Here we have 12 crystals of space group P3_121 that contain oxygen. For each one, the mean nearest-neighbour distance, formation energy and band gap were calculated with PBE in VASP.

```
crystal  mean nearest-neighbour distance (Å)  formation energy (eV/atom)  band gap (eV)
GaBiO4                                 1.892                     -1.0409          0.980
ZnPbO2                                 2.085                     -1.1438          1.909
GaAsO4                                 1.740                     -1.4747          3.056
AlBiO4                                 1.817                     -1.5138          1.220
BAsO4                                  1.521                     -1.6290          3.861
AlSbO4                                 1.789                     -1.9015          2.639
GaPO4                                  1.596                     -2.1231          4.406
BPO4                                   1.483                     -2.2777          6.995
AlPO4                                  1.574                     -2.6644          5.612
SiO2                                   1.625                     -2.8023          5.670
TiO2                                   1.822                     -3.0345          3.328
ZrO2                                   1.969                     -3.2106          4.639
```

In the table, BPO4 has the largest band gap. That value is 6.995 eV. At the other end sits GaBiO4, with 0.980 eV. Now compare the band gap with the formation energy. Crystals whose band gap is larger mostly have a lower formation energy. This is a tendency, not a strict rule.

BPO4 and TiO2 break the pattern. The band gap of BPO4 is larger: 6.995 eV against 3.328 eV. But its formation energy is higher: -2.2777 eV/atom against -3.0345 eV/atom. Likewise for SiO2 compared with ZrO2. The larger band gap belongs to SiO2, with 5.670 eV against 4.639 eV. Its formation energy should then follow the tendency. Instead it is higher, with -2.8023 eV/atom against -3.2106 eV/atom for ZrO2. Now follow one group down the periodic table: BPO4 6.995 eV, AlPO4 5.612 eV, GaPO4 4.406 eV. Only one element changes. The band gap falls at each step. Group the crystals. The 3 that contain phosphorus have a mean band gap of 5.671 eV. The remaining ones have a mean of 3.034 eV.